## Computed values for films that contain titanium: work function and density of states near the Fermi level

The work function and density of states near the Fermi level of 6 films that contain titanium are shown below. They were computed with Quantum ESPRESSO at the BLYP level. The geometries come from an earlier relaxation with PBE.

| crystal | crystal structure | film | work function (eV) | DOS within 0.2 eV of the Fermi level (states/eV per atom) |
|---|---|---|---|---|
| TiAl(11-20) | WC type | 10.1 Å | 3.107 | 0.894 |
| TiAl3(100) | I4/mmm | 11.5 Å | 3.955 | 0.658 |
| TiSi(100) | Pnma | 13.1 Å | 2.750 | 0.564 |
| TiN(110) | rock salt | 10.5 Å | 2.976 | 0.496 |
| Ti2Ta3C5(001) | – | 11 Å, Ti at the surface | 3.656 | 0.413 |
| TiTa2C3(001) | Immm | 9.4 Å | 3.852 | 0.375 |

The density of states near the Fermi level ranges from 0.375 states/eV per atom for TiTa2C3(001) to 0.894 states/eV per atom for TiAl(11-20). No clear link between the density of states near the Fermi level and the work function appears in these data.